Listed below are 15 crystals of space group P-6m2. For each, the mean nearest-neighbour distance, elastic constant C11, elastic constant C33 and shear modulus were obtained by calculation with MACE-MPA-0 in MACE 0.3.16.

\begin{tabular}{lrrrr}
\hline
crystal & mean nearest-neighbour distance (Å) & C11 (GPa) & C33 (GPa) & shear modulus (GPa) \\
\hline
RuMoCN & 2.1676 & 411.1 & 601.65 & 86.3 \\
TaV3C4 & 2.0284 & 258.8 & 566.79 & 55.0 \\
VRuN2 & 2.0848 & 497.2 & 511.12 & 110.6 \\
TiNbCo6 & 2.5001 & 343.4 & 321.44 & 78.3 \\
TiCo4W & 2.4626 & 328.0 & 288.95 & 73.8 \\
LuCo4Ni & 2.4861 & 251.6 & 286.45 & 66.2 \\
TaPt4Ge & 2.6223 & 276.6 & 265.72 & 19.3 \\
AlNi3Bi & 2.4299 & 177.2 & 241.09 & 38.3 \\
Y2MnCoO6 & 2.0025 & 180.3 & 217.41 & 50.7 \\
Ni2Pt2SiGe & 2.4658 & 257.2 & 208.75 & 28.6 \\
GaCuO2 & 2.0547 & 148.9 & 201.17 & 13.8 \\
In2Ni3Au & 2.6145 & 164.8 & 183.56 & 41.3 \\
Mn3Al3IrSn & 2.6180 & 180.7 & 169.94 & 45.1 \\
ZnIn2GeO6 & 1.9849 & 213.4 & 96.55 & 40.0 \\
Na2LiSbO4 & 2.0864 & 95.7 & 88.59 & 15.2 \\
\hline
\end{tabular}

Of all crystals listed, TaPt4Ge has the largest mean nearest-neighbour distance (2.6223 Å) and ZnIn2GeO6 the smallest (1.9849 Å). The mean nearest-neighbour distance gives no reliable indication of the elastic constant C11 in this set. Although the mean nearest-neighbour distance of VRuN2 (2.0848 Å) is close to that of Na2LiSbO4 (2.0864 Å), their elastic constant C11 differs markedly: 497.2 GPa against 95.7 GPa.